## Computed net spin moments per atom for crystals of three elements

The following table gives net spin moments per atom for 15 crystals of three elements. The values were obtained with r2SCAN, as implemented in VASP. The crystal structures were relaxed beforehand with PBE. Unlike the other columns, the mean atomic mass requires no calculation beyond the formula.

```
crystal	structure	net moment per atom (μB)	mean atomic mass (u)
GdCuPb	P6_3/mmc	2.40	142.7
Fe3Co2Ni	P4/mmm	2.24	57.3
Fe6PtSi	P4/mmm	2.02	69.8
TaFe8W3	P3m1	1.64	98.3
EuAl2Si2	P-3m1	1.38	52.4
GdH3O3	P6_3/m	1.00	29.8
Ni3O2F4	Pmn2_1	0.89	31.6
LaCrSb3	Pbcm	0.55	111.2
MnPtO4	Cmmm	0.53	52.3
NbCrO4	I-4m2	0.50	34.8
CrAl3O6	R3	0.30	22.9
Mn2GaAu	P4/mmm	0.00	94.1
ZrMnO3	R3c	0.00	38.8
Mn3SnO	P-4m2	0.00	59.9
RuPbS4	Cmmm	0.00	72.8
```

Averaged over the 3 crystals that contain iron, the net spin moment per atom is 1.97 μB, compared with 0.63 μB for the rest. Within this set, knowing the mean atomic mass of a crystal says little about its net spin moment per atom.